Results for films with (010) faces that contain germanium: density of states near the Fermi level and work function

Using the unnamed code with r2SCAN, I calculated the density of states near the Fermi level and work function of 13 films with (010) faces that contain germanium, and these are the values. I used structures that had been relaxed beforehand with PBEsol.

| crystal | crystal structure | film | DOS within 0.2 eV of the Fermi level (states/eV per atom) | work function (eV) |
|---|---|---|---|---|
| Sr2LiGe3(010) | Pnnm | 17.6 Å | 0.178 | 2.43 |
| Zr2SiGe(010) | Pmn2_1 | 21.0 Å | 0.382 | 2.58 |
| BaSrRh4Ge4(010) | C2/m | 8.4 Å | 0.507 | 3.88 |
| Ti2SiGe(010) | P2_1/m | 9.1 Å | 0.458 | 3.97 |
| LaPt2SiGe(010) | Pmm2 | 6.5 Å | 0.594 | 4.03 |
| W3Si4Ge2(010) | C2/m | 6.9 Å | 0.615 | 4.34 |
| CoNiSiGe(010) | P2_1/m | 9.7 Å | 0.406 | 4.66 |
| NiPdSiGe(010) | P2_1/m | 6.9 Å | 0.446 | 4.67 |
| Ni4SiGe(010) | Pmn2_1 | 10.0 Å | 0.585 | 4.68 |
| NiPtSiGe(010) | P2_1/m | 5.3 Å | 0.522 | 4.80 |
| Co4SiGe3(010) | Cm | 7.3 Å | 0.739 | 4.83 |
| Si3GeC(010) | Cm | 5.3 Å | 0.213 | 4.86 |
| Si4Ge3SnC2(010) | Cm | 5.5 Å | 0.326 | 5.00 |

The density of states near the Fermi level and the work function do not appear to be related in any clear way here.